### Densities for crystals of the WC type

The table below lists the densities of 6 crystals of the WC type, calculated with PBEsol+D4 in VASP 6.6.1. The mean atomic mass requires no calculation beyond the formula itself.

```
crystal  mean atomic mass (u)  density (g/cm³)
TiAl                    37.42              3.9
ScNb                    68.93              5.8
AlSn                    72.85              5.1
WC                      97.93             15.9
NbTe                   110.25              8.9
PbS                    119.63              7.9
```

On the whole, the mean atomic mass follows the density: where the density is higher, the mean atomic mass is usually higher too. An exception is WC: its density (15.9 g/cm³) is higher than that of PbS (7.9 g/cm³), yet its mean atomic mass (97.93 u) is lower than that of PbS (119.63 u). The comparison is explained by the volumes per atom. Those of PbS and WC are 25.17 Å³ and 10.21 Å³, respectively, so the greater room taken by the atoms of PbS gives it the lower density even though they are heavier, density being mass per atom over volume per atom. The highest density in the table belongs to WC (15.9 g/cm³), and the lowest to TiAl (3.9 g/cm³).